### A table of electron affinity, ionisation energy and band gap for sheets that contain selenium

The table below lists the electron affinity, ionisation energy and band gap of 11 sheets that contain selenium, all calculated with PBEsol in Quantum ESPRESSO.

```
crystal      electron affinity (eV)  ionisation energy (eV)  band gap (eV)
Zr3SeS5                        5.31                   6.213          0.902
ZrHf2SeS5                      5.21                   6.171          0.960
Zr2Hf4Se11S                    5.12                   5.553          0.431
HgSbSe3                        4.97                   5.518          0.551
ZrPt3Se8                       4.91                   5.382          0.468
PdPtSe2S2                      4.10                   5.334          1.230
Al4Te2SeS                      3.92                   5.605          1.683
Al3GaTe2SeS                    3.88                   5.586          1.708
WMoSeS3                        3.86                   5.657          1.797
WMoSe2S2                       3.81                   5.487          1.676
W2MoSe6                        3.62                   5.232          1.616
```

Crystals with a larger electron affinity mostly have a smaller band gap. One case that goes against this is ZrHf2SeS5 compared with ZrPt3Se8. With an electron affinity of 5.21 eV against 4.91 eV, ZrHf2SeS5 has the larger electron affinity, but its band gap of 0.960 eV is larger than the 0.468 eV of ZrPt3Se8. We split the table into the 4 crystals that contain zirconium and the others. The mean band gap is 0.690 eV for the first group and 1.466 eV for the second. The largest band gap we found belongs to WMoSeS3, at 1.797 eV. The smallest belongs to Zr2Hf4Se11S, at 0.431 eV.